### Calculated band gap and volume per atom of crystals that contain sodium

Using Quantum ESPRESSO with PBE, I calculated the band gap and volume per atom of 9 crystals that contain sodium, and these are the values. I list the mean atomic mass for reference. It comes from the formula, not from the calculations.

```
crystal    structure  mean atomic mass (u)  band gap (eV)  volume per atom (Å³)
NaHg            Cmcm                111.79            0.0                  26.6
NaBiS2        P4/mmm                 74.02            0.0                  23.4
Na3HfF8         Cmcm                 33.29            0.0                  16.3
NaLiC2          C2/c                 13.49            3.5                  15.1
NaLaW2O8         I-4                 54.80            4.1                  14.4
Na3LiC2O6         Cm                 16.33            3.8                  12.2
NaNbN2          R-3m                 35.98            1.0                  12.1
NaLi2N3O6       Imm2                 14.57            2.2                  11.8
NaHO            Cmcm                 13.33            2.8                  11.4
```

The volume per atom ranges from 11.4 Å³ for NaHO to 26.6 Å³ for NaHg. The mean atomic mass and the volume per atom tend to go together: a higher mean atomic mass mostly comes with a larger volume per atom.

NaNbN2 and NaLiC2 go against this. NaNbN2 has the higher mean atomic mass of the two (35.98 u against 13.49 u), but its volume per atom of 12.1 Å³ is smaller than the 15.1 Å³ of NaLiC2. Split by whether they contain oxygen, the crystals give mean volumes per atom of 12.4 Å³ (the 4 that do) and 18.7 Å³ (the rest).